### Density and volume per atom for crystals that contain tellurium

We calculated the density and volume per atom of 8 crystals that contain tellurium with PET-OMat-S, using UPET 0.3.1, and the results are listed below. The mean atomic mass does not come out of the calculations but follows from the chemical formula.

```json
[
  {"crystal": "Ag2Te", "structure": "P2_1/c", "density (g/cm³)": 8.088, "mean atomic mass (u)": 114.4, "volume per atom (Å³)": 23.5},
  {"crystal": "Al2TeS", "structure": "Fmmm", "density (g/cm³)": 3.473, "mean atomic mass (u)": 53.4, "volume per atom (Å³)": 25.5},
  {"crystal": "Ge2SnTe3", "structure": "P-3m1", "density (g/cm³)": 6.192, "mean atomic mass (u)": 107.8, "volume per atom (Å³)": 28.9},
  {"crystal": "NaSbTe2", "structure": "R-3m", "density (g/cm³)": 5.122, "mean atomic mass (u)": 100.0, "volume per atom (Å³)": 32.4},
  {"crystal": "CdHgTeSe", "structure": "P3m1", "density (g/cm³)": 6.455, "mean atomic mass (u)": 129.9, "volume per atom (Å³)": 33.4},
  {"crystal": "Ga2HgTe4", "structure": "I-4", "density (g/cm³)": 5.960, "mean atomic mass (u)": 121.5, "volume per atom (Å³)": 33.8},
  {"crystal": "Hg3Te2Se", "structure": "C222_1", "density (g/cm³)": 7.439, "mean atomic mass (u)": 156.0, "volume per atom (Å³)": 34.8},
  {"crystal": "MgCdTe2", "structure": "P3m1", "density (g/cm³)": 4.594, "mean atomic mass (u)": 98.0, "volume per atom (Å³)": 35.4}
]
```

Among these crystals, Ag2Te has the highest density (8.088 g/cm³) and Al2TeS the lowest (3.473 g/cm³). If you compare pairs of crystals, the one with the higher density mostly also has the higher mean atomic mass.

The tendency does not hold for Ag2Te and CdHgTeSe. The density of Ag2Te is 8.088 g/cm³ and that of CdHgTeSe is 6.455 g/cm³, but the mean atomic mass of Ag2Te (114.4 u) is lower than that of CdHgTeSe (129.9 u). Although CdHgTeSe has the heavier atoms, it is the less dense of the two. Its volume per atom of 33.4 Å³, against 23.5 Å³ for Ag2Te, more than makes up for the extra mass.